## Density of states near the Fermi level and work function of films that contain rhodium

We used GPAW with LDA to calculate the density of states near the Fermi level and work function of 6 films that contain rhodium. The table shows what came out. The structures we used were relaxed beforehand with a different method, PBE.

```json
[
  {"crystal": "RhSi(010)", "crystal structure": "P2_1/c", "film": "9.2 Å", "DOS within 0.2 eV of the Fermi level (states/eV per atom)": 0.31, "work function (eV)": 4.83},
  {"crystal": "Al3Rh(110)", "crystal structure": "P4/mmm", "film": "10.1 Å", "DOS within 0.2 eV of the Fermi level (states/eV per atom)": 0.61, "work function (eV)": 4.69},
  {"crystal": "Co3Ag2Rh(11-20)", "crystal structure": "–", "film": "8 Å, Rh at the surface", "DOS within 0.2 eV of the Fermi level (states/eV per atom)": 1.39, "work function (eV)": 4.84},
  {"crystal": "CoRh(111)", "crystal structure": "–", "film": "8 Å, Rh at the surface", "DOS within 0.2 eV of the Fermi level (states/eV per atom)": 1.57, "work function (eV)": 5.57},
  {"crystal": "AuPtRh(0001)", "crystal structure": "–", "film": "14 Å, Au at the surface", "DOS within 0.2 eV of the Fermi level (states/eV per atom)": 1.60, "work function (eV)": 5.41},
  {"crystal": "Pt2Rh(0001)", "crystal structure": "–", "film": "14 Å, Pt at the surface", "DOS within 0.2 eV of the Fermi level (states/eV per atom)": 2.06, "work function (eV)": 5.99}
]
```

Most of the time, the crystals whose work function is larger are also the ones whose density of states near the Fermi level is higher. RhSi(010) and Al3Rh(110) depart from this pattern. The work function is larger for RhSi(010) (4.83 eV) than for Al3Rh(110) (4.69 eV), yet the density of states near the Fermi level of RhSi(010), at 0.31 states/eV per atom, is lower than the 0.61 states/eV per atom found for Al3Rh(110). The density of states near the Fermi level ranges from 0.31 states/eV per atom for RhSi(010) up to 2.06 states/eV per atom for Pt2Rh(0001).